### Computed effective electron mass and minimum direct gap for crystals of three elements

We calculated the effective electron mass and minimum direct gap of 12 crystals of three elements with PBE+D3, running the calculations in CP2K. The table gathers the results. The geometry of each crystal comes from an earlier relaxation with r2SCAN, a separate method. Note the difference in origin: the mean atomic mass follows from the formula, not from the calculations.

```
crystal,structure,electron mass (mₑ),minimum direct gap (eV),mean atomic mass (u)
Ag3AsS3,C2/c,0.97,1.731,70.67
Cd4Te3Se,I-42m,0.05,0.576,113.93
Cd3SeS2,R3,0.10,0.883,80.05
Mg3SeS2,R3,0.23,2.978,36.00
Zn4Te3Se,I-42m,0.09,1.129,90.41
CsRbO2,Imm2,0.60,1.888,62.59
K2CO3,C2/c,0.60,4.101,23.03
Zn3SeS2,R3,0.15,1.786,56.54
SiGeO4,P2_1/c,0.36,2.977,27.45
InAlN2,Cm,0.18,1.264,42.45
K2SiF6,Fm-3m,0.57,7.705,24.47
LaHO2,P2_1/m,0.50,4.269,42.98
```

For minimum direct gap, the table runs from 0.576 eV for Cd4Te3Se up to 7.705 eV for K2SiF6. Sort the rows by mean atomic mass and the minimum direct gap mostly drops as you go, so a higher mean atomic mass usually means a smaller minimum direct gap. The trend breaks for CsRbO2 and InAlN2: CsRbO2 has a higher mean atomic mass (62.59 u, against 42.45 u for InAlN2), but the minimum direct gap of CsRbO2 is larger, at 1.888 eV against 1.264 eV.